We calculated formation energy, mean nearest-neighbour distance and density of states near the Fermi level for 19 crystals of space group Imm2 with PBEsol, using GPAW. The table gives the results. Unlike the other columns, the mean atomic mass comes from the formula alone.

```
crystal,formation energy (eV/atom),mean nearest-neighbour distance (Å),mean atomic mass (u),DOS within 0.2 eV of the Fermi level (states/eV per atom)
SrCaNb2O6,-2.914,2.1047,41.0,0.283
KAlRu2O6,-1.446,1.9160,36.4,0.645
Hf2Nb3SiCN3,-0.920,2.2297,71.8,0.474
TiTaNbC3,-0.788,2.1844,59.6,0.314
SrCaCdPt2,-0.722,2.8473,126.1,0.433
HfTaMoC3,-0.544,2.2108,81.9,0.381
CoPtRuSi6,-0.483,2.3276,58.2,0.213
CoPdRuSi6,-0.430,2.3295,48.3,0.206
Nb2PbS,-0.328,2.5762,106.3,0.718
CaAl2Ga2,-0.285,2.6898,46.7,0.267
Cu2GeTe3,-0.067,2.5441,97.1,0.176
ScNbFe2Mo2,-0.064,2.6109,73.6,1.079
Ga2SbAsP2,0.012,2.4434,66.3,0.445
Ge9Sn,0.017,2.4772,77.2,0.030
NaLiGe2,0.102,2.5713,43.8,0.152
Si3Ge2C,0.161,2.0777,40.3,0.086
Si5Ge3C2,0.209,2.0930,38.2,0.106
Si2Ge2SnC,0.367,2.2311,55.4,0.242
SiGeC,0.413,2.0438,37.6,0.112
```

Of the crystals listed, SrCaCdPt2 has the largest mean nearest-neighbour distance (2.8473 Å) and KAlRu2O6 the smallest mean nearest-neighbour distance (1.9160 Å). Crystals with a higher mean atomic mass mostly have a larger mean nearest-neighbour distance. Against this tendency, HfTaMoC3 has a higher mean atomic mass than CaAl2Ga2 (81.9 u against 46.7 u) and still a smaller mean nearest-neighbour distance (2.2108 Å against 2.6898 Å).